Maximum shift of a host atom and outward shift of the neighbours of lead vacancies

Here are 10 lead vacancies, each with its maximum shift of a host atom and outward shift of the neighbours as calculated with PET-OMAD-S in UPET 0.3.1.

```
crystal      crystal structure                                      defect  max. shift of a host atom (Å)  mean outward shift of neighbours (Å)
Y5Pb3                 P6_3/mcm                Pb vacancy, cell of 31 atoms                          0.074                                   0.0
SnPb4Te3Se2                R3m  Pb vacancy (site 2 of 4), cell of 29 atoms                          0.118                                   0.1
TiSnPb2O6                 P4mm                Pb vacancy, cell of 39 atoms                          0.159                                   0.1
Pb3TeSe2                  Immm  Pb vacancy (site 2 of 2), cell of 29 atoms                          0.215                                   0.0
Li3Pb                    Fm-3m                Pb vacancy, cell of 31 atoms                          0.219                                   0.0
PdPb2                   I4/mcm                Pb vacancy, cell of 23 atoms                          0.268                                   0.0
HfTiPb2O6                 P4mm                Pb vacancy, cell of 29 atoms                          0.677                                   0.2
ZrTi2Pb3O9                  Pm  Pb vacancy (6-fold site), cell of 29 atoms                          0.689                                   0.2
YTaPb2O6                  Amm2                Pb vacancy, cell of 29 atoms                          0.691                                   0.4
WMoPb2O8                   I-4  Pb vacancy (site 2 of 2), cell of 23 atoms                          0.800                                   0.3
```

As a rule, a larger outward shift of the neighbours comes with a larger maximum shift of a host atom here, with some exceptions. The Pb vacancy in SnPb4Te3Se2 and the Pb vacancy in Li3Pb run the other way. The outward shift of the neighbours of the Pb vacancy in SnPb4Te3Se2, at 0.1 Å, is larger than the 0.0 Å of the Pb vacancy in Li3Pb, yet the maximum shift of a host atom of the Pb vacancy in SnPb4Te3Se2 is smaller, at 0.118 Å against 0.219 Å. The 5 crystals that contain oxygen have a mean maximum shift of a host atom of 0.603 Å, the rest one of 0.179 Å. By maximum shift of a host atom, the Pb vacancy in WMoPb2O8 comes out on top with 0.800 Å and the Pb vacancy in Y5Pb3 at the bottom with 0.074 Å.